Here are 11 crystals of space group Cmmm with their density, volume per atom and minimum direct gap, calculated with r2SCAN+rVV10 using VASP. The mean atomic mass in the table is not a calculated result. It follows directly from the formula.

| crystal | mean atomic mass (u) | density (g/cm³) | volume per atom (Å³) | minimum direct gap (eV) |
|---|---|---|---|---|
| Zr2TiPb3O9 | 66.39 | 8.12 | 13.582 | 2.9 |
| Ta2O5 | 63.13 | 7.59 | 13.803 | 3.3 |
| HfGe3O8 | 43.70 | 7.17 | 10.119 | 2.6 |
| GeSnO4 | 42.56 | 6.62 | 10.669 | 1.8 |
| Ge3SnO8 | 38.72 | 6.42 | 10.009 | 2.0 |
| Sc2GaInN4 | 41.31 | 6.09 | 11.263 | 1.1 |
| ZrSnO4 | 45.66 | 6.09 | 12.452 | 2.8 |
| Sc2InBN4 | 33.95 | 5.28 | 10.684 | 1.0 |
| Sc3GaN4 | 32.58 | 4.94 | 10.952 | 0.9 |
| Mg3ZnSe4 | 56.77 | 4.75 | 19.850 | 1.2 |
| Mg3ZnO4 | 25.29 | 4.51 | 9.306 | 4.3 |

Broadly speaking, a crystal with a higher mean atomic mass also has a larger volume per atom, but the pattern is not strict. HfGe3O8 and Sc3GaN4 go the other way. The mean atomic mass is 43.70 u for HfGe3O8 and 32.58 u for Sc3GaN4, so higher for HfGe3O8, but the volume per atom of HfGe3O8 is smaller, 10.119 Å³ against 10.952 Å³. Looking at volume per atom, Mg3ZnSe4 comes out highest at 19.850 Å³ and Mg3ZnO4 lowest at 9.306 Å³.